# Results for point defects in crystals that contain chlorine: gap between filled and empty levels and maximum atomic spin moment

We calculate the gap between filled and empty levels and maximum atomic spin moment of 17 point defects in crystals that contain chlorine with PBEsol in VASP 6.6.1, and the table below gives the results.

```
crystal	crystal structure	defect	gap between filled and empty levels (eV)	max. spin moment of an atom (μB)
Cs2PdCl4	P4/mmm	Cs vacancy, cell of 27 atoms	0.000	0.14
La2Br3Cl3	Pm	16.7% Se	0.287	0.45
PbCl2	–	7.14% Te, sheet	0.000	0.33
K4NaCl5	C2/m	K vacancy (site 2 of 2), cell of 29 atoms	0.000	0.10
CaCl2	Pnnm	Cl vacancy, cell of 23 atoms	0.679	0.05
Mg4AsBr3Cl2	P-62m	12.5% Cu	0.214	0.29
La5Pb3Cl	P6_3/mcm	Cl vacancy, cell of 35 atoms	0.000	0.05
Li2BrCl	Imma	S-doped, cell of 32 atoms	0.027	0.43
MnNiCl4	–	16.7% In, sheet	0.000	4.40
Pb2BrClF2	P4mm	Pb-on-Br antisite, cell of 24 atoms	0.000	0.19
Na4MnFeCl8	P2/m	12.5% Pb	0.000	4.38
KAuCl4	P2_1/c	Au vacancy (site 2 of 2), cell of 23 atoms	0.070	0.35
ZrHfN2Cl2	–	Se-doped, sheet, cell of 24 atoms	0.000	0.31
Ba2BrClF2	P4mm	H interstitial, cell of 25 atoms	1.478	0.30
Cs2YAgCl6	Fm-3m	Te-doped, cell of 30 atoms	0.264	0.41
CsCl	rock salt	Te-doped, cell of 32 atoms	0.000	0.42
LiCl	R-3m	Cu interstitial, +1% biaxial strain in the (111) plane, cell of 33 atoms	0.220	0.22
```

We find no clear link between gap between filled and empty levels and maximum atomic spin moment here.